**Crystals that contain caesium: minimum direct gap and density**

Calculated values (PBE, GPAW 26.7.0) of the minimum direct gap and density are tabulated for 9 crystals that contain caesium.

\begin{tabular}{lrr}
\hline
crystal & minimum direct gap (eV) & density (g/cm³) \\
\hline
CsRbSr2Cl6 (Amm2) & 5.22 & 2.9 \\
Cs4PbCl6 (R-3c) & 4.26 & 3.6 \\
Cs4PbBr6 (R-3c) & 3.88 & 4.0 \\
Cs4PbI6 (R-3c) & 3.43 & 4.1 \\
Cs2LiInCl6 (Fm-3m) & 2.77 & 3.5 \\
Cs2NiF6 (Fm-3m) & 1.83 & 3.9 \\
CsCdI2Cl (Pmmm) & 1.75 & 4.5 \\
CsTlCl3 (Fm-3m) & 1.58 & 4.1 \\
CsLu2AsC (P4mm) & 0.81 & 5.7 \\
\hline
\end{tabular}

Crystals with a larger minimum direct gap mostly have a lower density. Against the tendency, the density of Cs4PbBr6 is higher than that of Cs2LiInCl6 (4.0 g/cm³ against 3.5 g/cm³), although Cs4PbBr6 has the larger minimum direct gap (3.88 eV against 2.77 eV). Of all entries, the minimum direct gap is largest for CsRbSr2Cl6, at 5.22 eV, and smallest for CsLu2AsC, at 0.81 eV.